Films with (010) faces: density of states near the Fermi level and work function

This screening covers 11 films with (010) faces. For each crystal, the density of states near the Fermi level and work function were computed at the LDA level using CP2K 2026.2. Structural relaxation was done separately, using PBEsol.

| crystal | crystal structure | film | DOS within 0.2 eV of the Fermi level (states/eV per atom) | work function (eV) |
|---|---|---|---|---|
| Ni2Ge(010) | Pnma | 3.8 Å | 1.115 | 4.794 |
| Fe3Co(010) | Immm | 5.9 Å | 0.865 | 4.627 |
| TiMoSi2(010) | P-6m2 | 7.3 Å | 0.801 | 4.041 |
| V2CoSe4(010) | C2/m | 6.7 Å | 0.730 | 5.043 |
| ZrSi(010) | Cmcm | 14.8 Å | 0.707 | 3.588 |
| Si4GeC(010) | Cm | 5.4 Å | 0.553 | 5.095 |
| CuAg2Sn(010) | P2_1/m | 4.5 Å | 0.510 | 4.781 |
| GaInSb2(010) | Cm | 8.6 Å | 0.337 | 4.571 |
| ZrTiC2(010) | Pmmn | 7.2 Å | 0.331 | 4.225 |
| ZrP2(010) | Pnma | 5.2 Å | 0.243 | 4.473 |
| Ag2Te(010) | P2_1/c | 8.8 Å | 0.097 | 4.907 |

No clear trend links the work function to the density of states near the Fermi level here. The work function of Si4GeC(010) is the largest in this set, at 5.095 eV. At the other end, ZrSi(010) has a work function of 3.588 eV. Averaged over the 3 crystals that contain zirconium, the work function is 4.095 eV. Averaged over the rest, it is 4.732 eV.